## Calculation of density, elastic constant C11 and elastic constant C13 for crystals that contain silicon

The table lists the density, elastic constant C11 and elastic constant C13 of 15 crystals that contain silicon, as calculated with PET-MAD-S 1.6+D3(BJ) in UPET. No conclusion can be drawn from such calculations as to whether each of these crystals can be made, and some have been described only on paper.

```
crystal             density (g/cm³)  C11 (GPa)  C13 (GPa)
SnSiO4 (P-42_1m)               5.98     318.69        167
HfSiC2 (P6_3mc)                7.37     287.98        108
CdAg2SiTe4 (I-42m)             5.80      57.30         42
Si6SnC7 (R3m)                  3.99     420.23         61
SiPbC2 (P3m1)                  7.65     268.05         55
ZnSiN2 (P3m1)                  4.89     344.11         89
Si3Ge3N8 (R-3m)                5.52     601.98         88
SiPbP2 (R3m)                   4.65      94.56          3
SiSnSe3S (P3m1)                5.06     122.45         10
SrSiAs2 (I-42d)                4.43     124.11         34
SiSeS (P3m1)                   3.93     174.29          7
SiPbCS (R3m)                   5.34      91.62          5
Si2Ge2SnC (P3m1)               4.79     170.40         40
ZrSiSe (P4/nmm)                5.98     201.97         70
Zn3Si2GeN6 (P31m)              5.31     326.28         85
```

The highest elastic constant C13 in the table is found for SnSiO4 (167 GPa), the lowest for SiPbP2 (3 GPa). A tendency is seen for the elastic constant C11 to rise with the elastic constant C13: a higher elastic constant C13 mostly goes with a higher elastic constant C11. This tendency is not followed by HfSiC2 and Si6SnC7. Although HfSiC2 has the higher elastic constant C13 (108 GPa, compared with 61 GPa for Si6SnC7), its elastic constant C11 of 287.98 GPa is lower than the 420.23 GPa of Si6SnC7. CdAg2SiTe4 and SiSeS also depart from the tendency. Although a higher elastic constant C13 is obtained for CdAg2SiTe4 (42 GPa, compared with 7 GPa for SiSeS), its elastic constant C11 of 57.30 GPa is lower than the 174.29 GPa found for SiSeS.